# Calculated distance to the site's neighbours, maximum atomic spin moment, maximum gap near the Fermi level and change in volume per atom of point defects in crystals that contain oxygen

The table lists the distance to the site's neighbours, maximum atomic spin moment, maximum gap near the Fermi level and change in volume per atom of 11 point defects in crystals that contain oxygen, calculated with r2SCAN+rVV10 in the unnamed code.

| crystal | crystal structure | defect | mean distance to neighbours (Å) | max. spin moment of an atom (μB) | max. gap near the Fermi level (eV) | change in volume (%) |
|---|---|---|---|---|---|---|
| LiLa2FeO6 | R-3 | Ir-doped, cell of 40 atoms | 1.9418 | 2.41 | 0.4 | 2.1 |
| HgO | P3_221 | Ni-doped, cell of 24 atoms | 1.9441 | 1.61 | 0.7 | -4.2 |
| In2O3 | R-3c | Fe-doped, cell of 40 atoms | 2.0804 | 4.04 | 1.3 | -1.3 |
| WO3 | P4/nmm | Y-doped, cell of 32 atoms | 2.1541 | 1.24 | 1.5 | 5.3 |
| ZrO2 | P2_1/c | Mn-doped, cell of 24 atoms | 2.0931 | 2.64 | 2.3 | -1.9 |
| K2Al2Sb2O7 | P-3m1 | Sn-doped, cell of 26 atoms | 1.9550 | 0.10 | 2.3 | 1.1 |
| SiO2 | I-42d | 12.5% Fe | 1.7622 | 3.08 | 2.3 | 0.8 |
| LaAlO3 | R-3c | Ti-doped, cell of 40 atoms | 1.9911 | 0.65 | 3.6 | 2.0 |
| NbGaO4 | C2/m | Sn-doped, cell of 36 atoms | 2.0472 | 0.21 | 3.7 | 2.1 |
| YTaO4 | C2/c | Mg-doped, cell of 24 atoms | 2.3341 | 0.16 | 4.5 | -2.0 |
| AlBO3 | R-3c | Zn-doped, cell of 40 atoms | 2.0427 | 0.10 | 6.8 | 2.0 |

Y-doped WO3 has the largest change in volume per atom in the table, 5.3 %. The smallest value, -4.2 %, belongs to Ni-doped HgO. In this table the change in volume per atom and the maximum atomic spin moment show no clear relation.